Results for crystals of two elements: density and volume per atom

For 6 crystals of two elements, the density and volume per atom were calculated with BLYP using ABINIT. The results are tabulated below. The mean atomic mass column followed directly from each formula and was not calculated.

| crystal | density (g/cm³) | volume per atom (Å³) | mean atomic mass (u) |
|---|---|---|---|
| SiC (wurtzite) | 3.1 | 10.76 | 20 |
| PtMo (WC type) | 14.8 | 16.29 | 146 |
| TiAl3 (I4/mmm) | 3.2 | 16.48 | 32 |
| MoAs2 (fluorite) | 6.7 | 20.44 | 82 |
| NbP (I4_1md) | 6.1 | 16.82 | 62 |
| TiB2 (P6/mmm) | 4.4 | 8.81 | 23 |

Across the table, the density ranged from 3.1 g/cm³ for SiC to 14.8 g/cm³ for PtMo. Where the mean atomic mass was higher, the density was usually higher too. TiAl3 and TiB2 went against this tendency. TiAl3 had the higher mean atomic mass (32 u against 23 u), yet its density (3.2 g/cm³) was lower than that of TiB2 (4.4 g/cm³). Density is mean atomic mass divided by volume per atom. For TiAl3 the heavier atoms were outweighed by a larger volume per atom, 16.48 Å³ compared with 8.81 Å³ for TiB2, so TiAl3 was the less dense of the two.